# Rubidium-doped crystals that contain oxygen: change in volume per atom and gap between filled and empty levels

Using PBEsol in VASP, we obtained the change in volume per atom and gap between filled and empty levels of 12 rubidium-doped crystals that contain oxygen. The table shows them.

```
crystal    crystal structure                      defect  change in volume (%)  gap between filled and empty levels (eV)
CsHSO4                P2_1/c  Rb-doped, cell of 28 atoms                  −2.3                                       5.6
KBrO4                 I4_1/a  Rb-doped, cell of 24 atoms                   2.6                                       3.1
BaZrO3      cubic perovskite  Rb-doped, cell of 40 atoms                   0.1                                       0.0
KBrO3                    R3m  Rb-doped, cell of 35 atoms                   0.8                                       3.5
K3TaO8                 I-42m  Rb-doped, cell of 24 atoms                   2.3                                       3.2
BaTiO3                  P4mm  Rb-doped, cell of 40 atoms                   1.0                                       0.0
SrAu2O4               I4_1/a  Rb-doped, cell of 28 atoms                   2.9                                       0.0
K3NaS2O8               P-3m1  Rb-doped, cell of 42 atoms                   1.2                                       5.4
K2MoO4                  C2/m  Rb-doped, cell of 28 atoms                   1.4                                       4.3
KBe2BO3F2                R32  Rb-doped, cell of 36 atoms                   1.8                                       6.1
Ba2ZrPbO6              Fm-3m  Rb-doped, cell of 40 atoms                   0.3                                       0.0
SrTiO3      cubic perovskite  Rb-doped, cell of 40 atoms                   0.6                                       0.0
```

We find no clear link between gap between filled and empty levels and change in volume per atom in these crystals. The change in volume per atom ranges from −2.3 % for Rb-doped CsHSO4 to 2.9 % for Rb-doped SrAu2O4. On average, the change in volume per atom is 1.7 % for the 6 crystals that contain potassium. For the rest, it is 0.4 %.